# Data for crystals of space group P3m1: mean nearest-neighbour distance, density and minimum direct gap

The table below lists the mean nearest-neighbour distance, density and minimum direct gap of 18 crystals of space group P3m1, as calculated with r2SCAN in VASP 6.6.1. The mean atomic mass is included for reference. It is obtained from the formula, not from the calculations.

| crystal | mean nearest-neighbour distance (Å) | mean atomic mass (u) | density (g/cm³) | minimum direct gap (eV) |
|---|---|---|---|---|
| AlB2N3 | 1.59 | 15.10 | 3.392 | 4.88 |
| TiSi7C8 | 1.89 | 21.28 | 3.313 | 1.40 |
| Mg4TiSiO8 | 1.82 | 21.51 | 3.299 | 5.13 |
| ScAl3N4 | 1.91 | 22.74 | 3.322 | 3.39 |
| ScInO3 | 2.12 | 41.55 | 5.836 | 2.74 |
| Al2GaIn3N6 | 1.99 | 46.02 | 5.817 | 0.58 |
| SrMg2AsP | 2.74 | 48.43 | 3.340 | 2.49 |
| ZnS | 2.33 | 48.72 | 4.140 | 2.73 |
| GaAgO2 | 2.04 | 52.40 | 7.494 | 1.79 |
| Mg2Zn4Se3S3 | 2.41 | 53.60 | 4.016 | 2.27 |
| Al2Ga4As3P3 | 2.40 | 54.21 | 4.179 | 1.24 |
| La2LuY3O9 | 2.32 | 57.57 | 6.656 | 4.56 |
| Al5GaSb3As3 | 2.52 | 66.22 | 4.210 | 0.29 |
| Al5GaSb6 | 2.67 | 77.93 | 4.395 | 1.00 |
| MgCd2Se3 | 2.61 | 81.01 | 4.807 | 1.52 |
| LaAgSeO | 2.47 | 85.44 | 6.020 | 0.28 |
| CdHgS2 | 2.56 | 94.28 | 6.062 | 0.56 |
| CdSnPbSe3 | 2.95 | 112.54 | 7.038 | 0.55 |

In this set, the density is highest for GaAgO2 and lowest for Mg4TiSiO8, with values of 7.494 g/cm³ and 3.299 g/cm³. A higher mean atomic mass tends to go with a higher density in this table.

MgCd2Se3 and GaAgO2 run against this tendency. Although MgCd2Se3 has the higher mean atomic mass (81.01 u, compared with 52.40 u for GaAgO2), its density of 4.807 g/cm³ is lower than the 7.494 g/cm³ of GaAgO2. Heavier atoms would by themselves give MgCd2Se3 the higher density. The volume per atom of MgCd2Se3, 28.0 Å³, is however sufficiently above that of GaAgO2, 11.6 Å³, that MgCd2Se3 is the less dense crystal, as follows from density being mean atomic mass divided by volume per atom. Averaged over the 5 crystals that contain oxygen, the density is 5.861 g/cm³, and averaged over the others, 4.464 g/cm³.